### Computed density, mean nearest-neighbour distance and formation energy for crystals that contain tellurium

Using r2SCAN+rVV10 as implemented in the unnamed plane-wave code, we computed the density, mean nearest-neighbour distance and formation energy of 12 crystals that contain tellurium. The table below summarizes these values. No calculation is needed for the mean atomic mass, which follows from the formula of each crystal.

```
crystal	structure	mean atomic mass (u)	density (g/cm³)	mean nearest-neighbour distance (Å)	formation energy (eV/atom)
Ga4TeSe2S	P3m1	74.6	4.92	2.4528	-0.6071
Ti4Te3Se3S2	P3m1	72.9	5.09	2.5755	-1.0703
In6TeSe3S2	Cm	93.1	5.22	2.6121	-0.6428
Mo4TeS7	Cm	61.3	5.34	2.4283	-0.9564
In8TeSe6S	P3m1	97.0	5.39	2.6543	-0.6272
Cu3SbTe4	I-42m	102.8	6.22	2.5816	-0.0626
Bi4Te3S3	C2/m	131.5	6.95	2.8529	-0.3261
SnPbTeSe2	R3m	122.3	6.96	2.8510	-0.3766
Hf4Te3Se3S2	P3m1	116.5	7.28	2.6958	-1.2127
Pb2Te5SeC	P3m1	127.0	7.31	2.8678	0.3788
MoTe2	R3m	117.0	7.53	2.7207	-0.3023
Hf2Te3Se	P3m1	136.5	7.65	2.8289	-0.9512
```

Crystals with a larger mean nearest-neighbour distance tend to have a higher mean atomic mass as well. The trend does not hold for Pb2Te5SeC and Hf2Te3Se. Although the mean nearest-neighbour distance of Pb2Te5SeC, 2.8678 Å, is larger than that of Hf2Te3Se, 2.8289 Å, its mean atomic mass is lower, at 127.0 u against 136.5 u.